The table holds calculated mean nearest-neighbour distance and surface energy of 14 films with (110) faces. Method: Stillinger-Weber. Program: LAMMPS.

```
crystal	crystal structure	film	mean nearest-neighbour distance (Å)	surface energy (J/m²)
CdTe(110)	zinc blende	9.4 Å	2.82	0.6
HgTe(110)	zinc blende	11.5 Å	2.80	0.4
HgZnTe2(110)	I-42d	13.4 Å	2.68	0.6
ZnTe(110)	zinc blende	6.4 Å	2.64	0.7
HgSe(110)	zinc blende	10.9 Å	2.63	0.5
CdSe(110)	zinc blende	10.8 Å	2.62	0.8
Cd3SeS2(110)	Cmc2_1	18.8 Å	2.54	0.9
HgS(110)	zinc blende	6.3 Å	2.54	0.7
CdS(110)	zinc blende	14.5 Å	2.53	0.9
ZnSe(110)	zinc blende	18.3 Å	2.45	1.0
CdZnS2(110)	I-42d	7.9 Å	2.40	1.0
Zn2CdS3(110)	Cmc2_1	11.7 Å	2.38	1.1
ZnS(110)	zinc blende	7.6 Å	2.34	1.2
GaN(110)	zinc blende	8.0 Å	1.95	2.4
```

The surface energy is highest for GaN(110) (2.4 J/m²) and lowest for HgTe(110) (0.4 J/m²). Sorted by mean nearest-neighbour distance, the crystals show a mostly falling surface energy. A crystal with a larger mean nearest-neighbour distance usually has a lower surface energy. Compare CdTe(110) and HgSe(110). For CdTe(110), the mean nearest-neighbour distance is 2.82 Å, for HgSe(110) it is 2.63 Å. So the mean nearest-neighbour distance of CdTe(110) is larger. But the surface energy of CdTe(110), 0.6 J/m², is higher than that of HgSe(110), 0.5 J/m². Split the table by whether the crystals contain mercury. The 4 that do have a mean surface energy of 0.6 J/m². The others have a mean of 1.1 J/m².